Maximum atomic spin moment and band gap on the k-point mesh of crystals of space group R-3m that contain fluorine

For 14 crystals of space group R-3m that contain fluorine, the maximum atomic spin moment and band gap on the k-point mesh were calculated with r2SCAN using VASP 6.6.1. The values are given below. The structures used were not relaxed with the present method but had been relaxed earlier with PBE+U. Zero stands for any gap under 0.1 eV. The mean atomic mass in the table is not a result of the calculations but follows directly from the formula.

```
crystal      max. spin moment of an atom (μB)  gap on the k-point mesh (eV)  mean atomic mass (u)
Cs2LiMn3F12                              3.74                          0.79                  37.0
Cs4CaNi3F12                              1.76                          3.29                  48.8
Cs2VTlF6                                 1.85                          1.13                  63.5
Cs2Mn3CuF12                              4.03                          0.00                  40.1
Cs2CoAuF6                                3.13                          0.39                  63.6
Cs4CaFe3F12                              3.72                          0.00                  48.4
CrAg5F8                                  2.88                          1.12                  53.1
Rb2LiV3F12                               1.87                          0.62                  31.0
Cs2HfNi3F12                              1.77                          2.71                  47.1
Cs4SrFe3F12                              3.70                          0.55                  50.7
Rb2MnNi3F12                              2.97                          0.25                  35.0
Rb4SrNi3F12                              1.75                          3.26                  41.7
Cs4BaFe3F12                              3.70                          0.53                  53.2
Rb2HfCo3F12                              2.75                          1.36                  41.9
```

- The series Cs4CaFe3F12 0.00 eV, Cs4SrFe3F12 0.55 eV, Cs4BaFe3F12 0.53 eV differs only in one element, taken from successive rows of the same group. No steady trend in band gap on the k-point mesh is found along it.
- Where a crystal has a larger maximum atomic spin moment than another, its band gap on the k-point mesh is in most cases smaller.
- An exception is found for Cs2LiMn3F12 and Rb2MnNi3F12: Cs2LiMn3F12 has the larger maximum atomic spin moment of the two (3.74 μB against 2.97 μB), yet its band gap on the k-point mesh is larger (0.79 eV against 0.25 eV).
- Averaged over the 4 crystals that contain nickel, the band gap on the k-point mesh comes to 2.38 eV, while the other crystals give a mean of 0.65 eV.